Using Quantum ESPRESSO, we computed the density of states near the Fermi level and distance to the site's neighbours of 8 point defects in crystals that contain titanium at the PBEsol level. The results are listed in the table.

```
crystal     crystal structure                      defect  DOS within 0.4 eV of the Fermi level (states/eV per atom)  mean distance to neighbours (Å)
Sr2TiNbO6              P4/mmm                     8.33% N                                                        0.1                            1.941
Ti2CN                    R-3m  Mo-doped, cell of 28 atoms                                                        0.3                            2.150
Ti4CN3                   Pmmm                     8.33% O                                                        0.4                            2.192
ZrHfTiN3                 Imm2                     6.67% C                                                        0.4                            2.204
TiB2                   P6/mmm  Mo-doped, cell of 24 atoms                                                        0.2                            2.370
ZrTi2NbSi4                 Pm                      25% Ge                                                        0.4                            2.642
TiMn2                P6_3/mmc                      25% Hf                                                        1.3                            2.821
Ti3Au                   Pm-3n  Li-doped, cell of 32 atoms                                                        1.1                            2.843
```

The density of states near the Fermi level and the distance to the site's neighbours are positively correlated: where the density of states near the Fermi level is higher, the distance to the site's neighbours is usually larger too. Comparing Ti4CN3 with 8.33% O and Mo-doped TiB2 shows a deviation from this behaviour, since Ti4CN3 with 8.33% O combines a higher density of states near the Fermi level (0.4 states/eV per atom against 0.2 states/eV per atom) with a distance to the site's neighbours that is smaller (2.192 Å against 2.370 Å).

The distance to the site's neighbours ranges from 1.941 Å for Sr2TiNbO6 with 8.33% N to 2.843 Å for Li-doped Ti3Au. A mean distance to the site's neighbours of 2.182 Å is found for the 3 crystals that contain nitrogen, and one of 2.523 Å for all others.